Cadmium-doped crystals: distance to the site's neighbours and change in volume per atom

The table below lists 9 cadmium-doped crystals with their distance to the site's neighbours and change in volume per atom. All values were calculated with PET-OMat-S in UPET.

```
crystal,crystal structure,defect,mean distance to neighbours (Å),change in volume (%)
MgIn2,I4/mmm,"Cd-doped, cell of 27 atoms",3.2503,0.7
Ga2AsP,P3m1,"Cd-doped, cell of 36 atoms",2.5922,1.1
Al2AsP,Cm,"Cd-doped, −3.6% biaxial strain in the (11-20) plane, cell of 36 atoms",2.5374,0.8
Ga6SbAs5,P31m,"Cd-doped, cell of 36 atoms",2.6325,1.0
InAs,Imm2,"Cd-doped, +2.25% biaxial strain in the (110) plane, cell of 32 atoms",2.6973,-0.2
ZnSnO3,R-3,"Cd-doped, cell of 40 atoms",2.3191,1.8
MgZnAg6,P4/mmm,"Cd-doped, cell of 32 atoms",2.9579,0.4
AlGa4As5,R3m,"Cd-doped, cell of 40 atoms",2.5965,1.0
Sc3Al2N5,R-3m,"Cd-doped, cell of 40 atoms",2.2923,2.8
```

Crystals with a larger distance to the site's neighbours tend to have a smaller change in volume per atom, though not in every case. Compare Cd-doped MgIn2 with Cd-doped InAs: Cd-doped MgIn2 has a larger distance to the site's neighbours (3.2503 Å versus 2.6973 Å), and still its change in volume per atom of 0.7 % is larger than the −0.2 % of Cd-doped InAs. Averaged over the 3 crystals that contain aluminium, the change in volume per atom is 1.5 %, compared with 0.8 % for the rest.